This table covers 10 point defects in crystals that contain oxygen. Their defect formation energy and maximum shift of a host atom come from r2SCAN calculations run in the unnamed code.

| crystal | crystal structure | defect | defect formation energy (eV) | max. shift of a host atom (Å) |
|---|---|---|---|---|
| Sc2O3 | Ia-3 | Sc vacancy (site 1 of 2), cell of 39 atoms | 14.7 | 0.2 |
| ThSeO | P4/nmm | Se vacancy, cell of 23 atoms | 4.3 | 0.1 |
| HfTi2WO8 | Cmm2 | Ti vacancy (site 2 of 2), cell of 23 atoms | 4.1 | 0.3 |
| LiRuBi2O6 | P2_1/c | Li vacancy, cell of 39 atoms | 3.8 | 0.3 |
| CoPdO2 | R-3m | C interstitial, cell of 29 atoms | 3.7 | 0.2 |
| Na3ClO | Pm-3m | Li interstitial, cell of 41 atoms | 2.1 | 0.5 |
| Cd2SnO4 | Pbam | Ti interstitial, cell of 29 atoms | 1.8 | 1.1 |
| InAu7O4 | C2/m | H interstitial, cell of 37 atoms | 0.9 | 0.7 |
| Ti3NbO8 | Cmmm | H interstitial, cell of 25 atoms | 0.8 | 0.2 |
| Ti3O | P-31c | O vacancy (site 2 of 2), cell of 47 atoms | −0.1 | 0.0 |

At 1.1 Å, the maximum shift of a host atom of the Ti interstitial in Cd2SnO4 is the largest in the set, and at 0.0 Å, that of the O vacancy in Ti3O is the smallest. In this table, the maximum shift of a host atom and the defect formation energy show no clear relation.

All defects are neutral, with energies given for atoms exchanged with the pure elements.